Films with (010) faces, calculated ionisation energy, minimum direct gap and electron affinity

The following table contains calculated ionisation energy, minimum direct gap and electron affinity for 11 films with (010) faces. The calculations used LAK as implemented in VASP. These calculations used structures relaxed in advance with PBE.

| crystal | crystal structure | film | ionisation energy (eV) | minimum direct gap (eV) | electron affinity (eV) |
|---|---|---|---|---|---|
| SiGeO4(010) | Cmmm | 15.5 Å | 8.07 | 2.8 | 5.3 |
| MgV2O6(010) | C2/m | 6.9 Å | 7.95 | 3.2 | 4.7 |
| Ta2O5(010) | Cmmm | 19.7 Å | 5.93 | 2.4 | 4.4 |
| CuAgS(010) | Cmcm | 6.8 Å | 5.04 | 1.6 | 4.0 |
| Al2InSbP2(010) | – | 12 Å, Sb at the surface | 4.62 | 1.3 | 3.9 |
| Ge3TeSeS(010) | Cm | 4.0 Å | 5.15 | 1.4 | 3.9 |
| AlGaIn2As4(010) | Cm | 8.4 Å | 5.35 | 1.6 | 3.8 |
| MgHf2O5(010) | Cmcm | 10.3 Å | 7.55 | 3.9 | 3.7 |
| AlGaInP3(010) | Cm | 4.0 Å | 6.02 | 2.6 | 3.5 |
| MgSn2O3(010) | P2_1/m | 8.0 Å | 4.83 | 1.8 | 3.1 |
| ZrHfO4(010) | P2_1/m | 3.6 Å | 6.59 | 4.3 | 2.3 |

ZrHfO4(010) has the largest minimum direct gap in the table, 4.3 eV. The smallest value, 1.3 eV, belongs to Al2InSbP2(010). In general, the ionisation energy is higher where the minimum direct gap is larger. Although ZrHfO4(010) has a larger minimum direct gap than SiGeO4(010) (4.3 eV and 2.8 eV), its ionisation energy of 6.59 eV is lower than the 8.07 eV of SiGeO4(010). Another exception concerns MgSn2O3(010) and Ge3TeSeS(010). The minimum direct gap of MgSn2O3(010), 1.8 eV, is larger than that of Ge3TeSeS(010), 1.4 eV, yet the ionisation energy of MgSn2O3(010), 4.83 eV, is lower than that of Ge3TeSeS(010), 5.15 eV. Averaged over the 6 crystals that contain oxygen, the minimum direct gap is 3.1 eV. Over the other crystals it is 1.7 eV.